This table holds calculated values of density, lattice parameter b and volume per atom for 13 crystals of space group P2/m that contain palladium. The calculations used EAM and were run in LAMMPS. The mean atomic mass column is computed from the chemical formula alone.

```
crystal	density (g/cm³)	b (Å)	mean atomic mass (u)	volume per atom (Å³)
FeCoNiPd	9.49	2.602	70	12.25
CoNi2Pd	9.67	2.596	71	12.14
Co4Ni8PdPt	10.28	2.547	72	11.62
Fe2Co2NiPd3	9.86	2.648	76	12.79
FeNiPd2	10.26	2.666	82	13.25
CoNiPd2	10.39	2.667	83	13.20
Fe3Ni4Pd3Pt2	12.18	3.656	93	12.63
FeNiPdPt	13.45	2.664	104	12.84
Ni2PdPt	13.55	2.640	105	12.83
Fe3Ag4Pd3Pt2	12.44	3.847	109	14.56
CoPd2Pt	14.00	2.701	117	13.84
AuPd	15.90	2.825	152	15.84
Au2PdPt	18.25	2.824	174	15.82
```

Crystals with a larger volume per atom mostly have a higher mean atomic mass as well. An exception appears between FeNiPd2 (volume per atom 13.25 Å³, mean atomic mass 82 u) and Ni2PdPt (volume per atom 12.83 Å³, mean atomic mass 105 u). The volume per atom is larger for FeNiPd2, but its mean atomic mass is lower. A further exception is FeCoNiPd: its volume per atom of 12.25 Å³ is larger than the 11.62 Å³ of Co4Ni8PdPt, yet its mean atomic mass (70 u) is lower than that of Co4Ni8PdPt (72 u). The 9 crystals that contain nickel have a mean volume per atom of 12.62 Å³, the others one of 15.02 Å³.